VASP was used with TPSS to calculate effective hole mass, band gap and volume per atom. The calculations cover 8 crystals that contain aluminium. The table below gives the results. The mean atomic mass is fixed by the composition. The calculations play no part in it.

| crystal | hole mass (mₑ) | band gap (eV) | volume per atom (Å³) | mean atomic mass (u) |
|---|---|---|---|---|
| Al4SbAs3 (P-43m) | 0.2 | 0.828 | 24.8 | 56.81 |
| Sc2AlInN4 (R3m) | 0.6 | 1.015 | 11.1 | 35.97 |
| Al2Ga3As5 (I-4m2) | 0.2 | 1.020 | 23.3 | 63.77 |
| Al2Ga3InP6 (P3m1) | 0.4 | 1.082 | 21.5 | 46.98 |
| AlGa2As2P (I-4m2) | 0.2 | 1.381 | 22.3 | 57.87 |
| Al5As4P (Cm) | 0.3 | 1.520 | 22.7 | 46.56 |
| YAlO3 (cubic perovskite) | 0.7 | 2.918 | 10.1 | 32.78 |
| AlB5N6 (R3) | 0.8 | 5.236 | 6.7 | 13.76 |

The data show an inverse tendency. A larger effective hole mass generally comes with a smaller volume per atom. Al5As4P and AlGa2As2P are an example of an exception. Although the effective hole mass of Al5As4P is larger, at 0.3 mₑ against 0.2 mₑ, its volume per atom is larger, at 22.7 Å³ against 22.3 Å³. Of all crystals in the table, Al4SbAs3 has the largest volume per atom, with 24.8 Å³. AlB5N6 has the smallest, with 6.7 Å³.